The shear modulus and density of 17 crystals that contain germanium are listed below. They were computed with UPET, using PET-OMat-S.

| crystal | structure | shear modulus (GPa) | density (g/cm³) |
|---|---|---|---|
| ZrTi3Si2Ge2 | Pm | 72 | 5.545 |
| GeC | zinc blende | 142 | 5.764 |
| Mg2SiGeN4 | Pc | 95 | 3.721 |
| Si3Ge8SnPb2 | Cm | 31 | 5.448 |
| Mn6SiGe | P4/mmm | 74 | 7.465 |
| Si4GePbN8 | I-4 | 110 | 5.325 |
| Zr2PdPtSiGe | Pmm2 | 58 | 8.356 |
| Ge2SnN4 | Pm | 56 | 5.410 |
| VFeGe | P-62m | 78 | 7.524 |
| Cu4GeTe5 | R-3m | 24 | 7.410 |
| Co3W3SiGe2 | P-62m | 108 | 12.572 |
| Pd3Pt3Si2Ge | P-6 | 52 | 12.659 |
| YAl2SiGe | P3m1 | 40 | 3.927 |
| GeSn3C2 | Imm2 | 47 | 6.220 |
| Si3Ge2C3 | Fmm2 | 114 | 4.099 |
| Ge2SnTe2Se | P-3m1 | 26 | 6.053 |
| Si11Ge | R3 | 61 | 2.558 |

- No clear link between the shear modulus and the density can be seen here.
- At the top of the range in density stands Pd3Pt3Si2Ge, with 12.659 g/cm³. At the bottom stands Si11Ge, with 2.558 g/cm³.
- Si4GePbN8 and Co3W3SiGe2 have nearly the same shear modulus, 110 GPa and 108 GPa. Their density differs clearly, 5.325 g/cm³ against 12.572 g/cm³.